# Point defects in crystals that contain phosphorus and their calculated change in volume per atom, maximum gap near the Fermi level and distance to the site's neighbours

For 8 point defects in crystals that contain phosphorus, the change in volume per atom, maximum gap near the Fermi level and distance to the site's neighbours were calculated with PBEsol, using VASP 6.6.1, and the results are collected in the table.

```json
[
  {"crystal": "Al4Ga3As2P5", "crystal structure": "R3m", "defect": "8.33% Pb", "change in volume (%)": 1.807, "max. gap near the Fermi level (eV)": 0.264, "mean distance to neighbours (Å)": 2.6738},
  {"crystal": "Al2InAsP2", "crystal structure": "P3m1", "defect": "S-doped, cell of 24 atoms", "change in volume (%)": -0.394, "max. gap near the Fermi level (eV)": 0.339, "mean distance to neighbours (Å)": 2.4601},
  {"crystal": "Al2Ga4As5P", "crystal structure": "P3m1", "defect": "In-doped, cell of 36 atoms", "change in volume (%)": 1.257, "max. gap near the Fermi level (eV)": 0.662, "mean distance to neighbours (Å)": 2.5926},
  {"crystal": "MgCdSn2P4", "crystal structure": "I-4", "defect": "In-doped, cell of 32 atoms", "change in volume (%)": 1.018, "max. gap near the Fermi level (eV)": 0.741, "mean distance to neighbours (Å)": 2.5634},
  {"crystal": "GaAlP2", "crystal structure": "R3m", "defect": "As-doped, +4.5% biaxial strain in the (0001) plane, cell of 28 atoms", "change in volume (%)": 0.410, "max. gap near the Fermi level (eV)": 0.809, "mean distance to neighbours (Å)": 2.4880},
  {"crystal": "AlP", "crystal structure": "Imm2", "defect": "Si-doped, −1% biaxial strain in the (110) plane, cell of 32 atoms", "change in volume (%)": 0.586, "max. gap near the Fermi level (eV)": 0.989, "mean distance to neighbours (Å)": 2.4065},
  {"crystal": "GaP", "crystal structure": "wurtzite", "defect": "12.5% Zn", "change in volume (%)": -0.620, "max. gap near the Fermi level (eV)": 1.204, "mean distance to neighbours (Å)": 2.3295},
  {"crystal": "Al3AsP2", "crystal structure": "P3m1", "defect": "Te-doped, cell of 54 atoms", "change in volume (%)": 0.977, "max. gap near the Fermi level (eV)": 1.204, "mean distance to neighbours (Å)": 2.6688}
]
```

As a rule, where the distance to the site's neighbours is larger, the change in volume per atom is larger too. The tendency does not hold for S-doped Al2InAsP2 compared with Si-doped AlP. With 2.4601 Å its distance to the site's neighbours is larger than the 2.4065 Å of Si-doped AlP, while its change in volume per atom of -0.394 % is smaller than 0.586 %.

The 4 crystals that contain arsenic have a mean distance to the site's neighbours of 2.5988 Å, the others one of 2.4468 Å. The largest distance to the site's neighbours in this set belongs to Al4Ga3As2P5 with 8.33% Pb (2.6738 Å) and the smallest to GaP with 12.5% Zn (2.3295 Å).